## Substitution energy, distance to the site's neighbours and change in volume per atom across a set of antimony-doped crystals

For 15 antimony-doped crystals, we calculated the substitution energy, distance to the site's neighbours and change in volume per atom with PET-MAD-S 1.6+D3(BJ) in UPET, and the results are listed in the table.

```json
[
  {"crystal": "LiGaPb2O6", "crystal structure": "P-31m", "defect": "Sb-doped, cell of 30 atoms", "substitution energy (eV)": -3.4, "mean distance to neighbours (Å)": 1.99, "change in volume (%)": 3.34},
  {"crystal": "Si3SnC4", "crystal structure": "P3m1", "defect": "Sb-doped, cell of 32 atoms", "substitution energy (eV)": 3.1, "mean distance to neighbours (Å)": 2.10, "change in volume (%)": 2.74},
  {"crystal": "MgZnO2", "crystal structure": "Amm2", "defect": "Sb-doped, cell of 24 atoms", "substitution energy (eV)": 4.7, "mean distance to neighbours (Å)": 2.28, "change in volume (%)": 7.07},
  {"crystal": "CoAsS", "crystal structure": "P2_13", "defect": "Sb-doped, cell of 24 atoms", "substitution energy (eV)": 0.7, "mean distance to neighbours (Å)": 2.42, "change in volume (%)": 1.99},
  {"crystal": "Si5Ge2SnC4", "crystal structure": "R3", "defect": "Sb-doped, cell of 24 atoms", "substitution energy (eV)": 1.6, "mean distance to neighbours (Å)": 2.47, "change in volume (%)": 2.58},
  {"crystal": "GeSeS", "crystal structure": "P3m1", "defect": "Sb-doped, cell of 27 atoms", "substitution energy (eV)": 0.4, "mean distance to neighbours (Å)": 2.61, "change in volume (%)": 5.69},
  {"crystal": "Sn4Se3S5", "crystal structure": "P3m1", "defect": "Sb-doped, cell of 36 atoms", "substitution energy (eV)": 1.2, "mean distance to neighbours (Å)": 2.62, "change in volume (%)": 0.02},
  {"crystal": "PtSnSe2S2", "crystal structure": "Pm", "defect": "Sb-doped, cell of 24 atoms", "substitution energy (eV)": 0.8, "mean distance to neighbours (Å)": 2.71, "change in volume (%)": -0.01},
  {"crystal": "Mo4Te3Se5", "crystal structure": "P3m1", "defect": "Sb-doped, cell of 36 atoms", "substitution energy (eV)": 1.4, "mean distance to neighbours (Å)": 2.74, "change in volume (%)": 0.79},
  {"crystal": "GaInSe2", "crystal structure": "R3m", "defect": "Sb-doped, cell of 28 atoms", "substitution energy (eV)": 2.0, "mean distance to neighbours (Å)": 2.75, "change in volume (%)": 1.35},
  {"crystal": "Mo2TeS3", "crystal structure": "P-6m2", "defect": "Sb-doped, cell of 36 atoms", "substitution energy (eV)": 0.4, "mean distance to neighbours (Å)": 2.75, "change in volume (%)": 0.13},
  {"crystal": "MoTeSe", "crystal structure": "P-6m2", "defect": "Sb-doped, cell of 24 atoms", "substitution energy (eV)": 0.6, "mean distance to neighbours (Å)": 2.77, "change in volume (%)": -0.05},
  {"crystal": "Zr3Se4S2", "crystal structure": "R3", "defect": "Sb-doped, cell of 36 atoms", "substitution energy (eV)": 3.1, "mean distance to neighbours (Å)": 2.90, "change in volume (%)": 0.35},
  {"crystal": "HfSe2", "crystal structure": "CdI2 type", "defect": "Sb-doped, −3% biaxial strain in the (0001) plane, cell of 27 atoms", "substitution energy (eV)": 2.7, "mean distance to neighbours (Å)": 2.92, "change in volume (%)": 0.01},
  {"crystal": "Sn3Se4S2", "crystal structure": "Cm", "defect": "Sb-doped, cell of 27 atoms", "substitution energy (eV)": 2.0, "mean distance to neighbours (Å)": 2.92, "change in volume (%)": 0.41}
]
```

In most cases, going to a crystal with a larger distance to the site's neighbours brings a smaller change in volume per atom. The tendency does not hold everywhere. Take Sb-doped Sn3Se4S2 and Sb-doped PtSnSe2S2: Sb-doped Sn3Se4S2 has the larger distance to the site's neighbours, 2.92 Å against 2.71 Å, but its change in volume per atom of 0.41 % is larger than the -0.01 % of Sb-doped PtSnSe2S2.

Here is a further case. Compare Sb-doped GaInSe2, whose distance to the site's neighbours is 2.75 Å, with Sb-doped Sn4Se3S5, whose distance to the site's neighbours is 2.62 Å. Although Sb-doped GaInSe2 has the larger distance to the site's neighbours, its change in volume per atom of 1.35 % is larger than the 0.02 % found for Sb-doped Sn4Se3S5. The change in volume per atom runs from -0.05 % for Sb-doped MoTeSe up to 7.07 % for Sb-doped MgZnO2. A similar distance to the site's neighbours does not mean a similar change in volume per atom. For Sb-doped GeSeS the values are 2.61 Å and 5.69 %, for Sb-doped Sn4Se3S5 they are 2.62 Å and 0.02 %.

The defect energies assume neutral defects and atoms exchanged with the pure elements.